Let me start with what is in the table: 8 point defects in crystals that contain arsenic and their change in volume per atom and distance to the site's neighbours, each value from a VASP calculation with PBEsol.

\begin{tabular}{lrrrr}
\hline
crystal & crystal structure & defect & change in volume (\%) & mean distance to neighbours (Å) \\
\hline
AlIn2As3 & I-4m2 & 16.7\% Te & 6.4 & 2.831 \\
AlIn3As4 & P-43m & Te-doped, cell of 32 atoms & 2.4 & 2.844 \\
Al3GaSb3As & R3m & Sn-doped, cell of 32 atoms & 2.0 & 2.807 \\
Al5As2P3 & R3m & Ge-doped, cell of 40 atoms & 0.2 & 2.456 \\
NbAs & I4\_1md & Ta-doped, cell of 36 atoms & 0.0 & 2.608 \\
Ga6As5P & P3m1 & 5\% Si & -0.2 & 2.378 \\
NiRhAs & P4/nmm & 12.5\% Zn & -0.3 & 2.510 \\
In5As2P3 & I-4m2 & 10\% Si & -2.2 & 2.349 \\
\hline
\end{tabular}

If we look down the change in volume per atom column, AlIn2As3 with 16.7% Te has the largest change in volume per atom, 6.4 %, while In5As2P3 with 10% Si has the smallest change in volume per atom, -2.2 %. Most of the time, the crystal with the larger distance to the site's neighbours is also the one with the larger change in volume per atom. One exception is Te-doped AlIn3As4 against AlIn2As3 with 16.7% Te: Te-doped AlIn3As4 has the larger distance to the site's neighbours (2.844 Å against 2.831 Å), yet its change in volume per atom is smaller, 2.4 % against 6.4 %.